Formation energy and volume per atom of crystals of space group Cm, calculated values

The following table holds 8 crystals of space group Cm together with their formation energy and volume per atom, all calculated by me with PBEsol in VASP.

| crystal | formation energy (eV/atom) | volume per atom (Å³) |
|---|---|---|
| Tl2Bi2TeSe3 | -0.3792 | 29.973 |
| ScAlGa3InN6 | -0.7849 | 12.312 |
| GaIn4As5 | -0.2098 | 27.192 |
| In4CuAg6Au | -0.0563 | 17.883 |
| AlB3As2P2 | -0.0895 | 14.574 |
| YSc3B2N6 | -1.3351 | 14.454 |
| Ni8Si7Ge | -0.5598 | 11.984 |
| Si4GeSn2PbO16 | -2.0469 | 9.815 |

The volume per atom ranges from 9.815 Å³ for Si4GeSn2PbO16 up to 29.973 Å³ for Tl2Bi2TeSe3. In most cases, the crystal with the higher formation energy also has the larger volume per atom.

The tendency does not hold for In4CuAg6Au and Tl2Bi2TeSe3: although the formation energy of In4CuAg6Au (-0.0563 eV/atom) is higher than that of Tl2Bi2TeSe3 (-0.3792 eV/atom), the volume per atom of In4CuAg6Au (17.883 Å³) is smaller than that of Tl2Bi2TeSe3 (29.973 Å³). A further exception is Ni8Si7Ge against YSc3B2N6: Ni8Si7Ge has the higher formation energy (-0.5598 eV/atom versus -1.3351 eV/atom), but its volume per atom is smaller, at 11.984 Å³ compared with 14.454 Å³.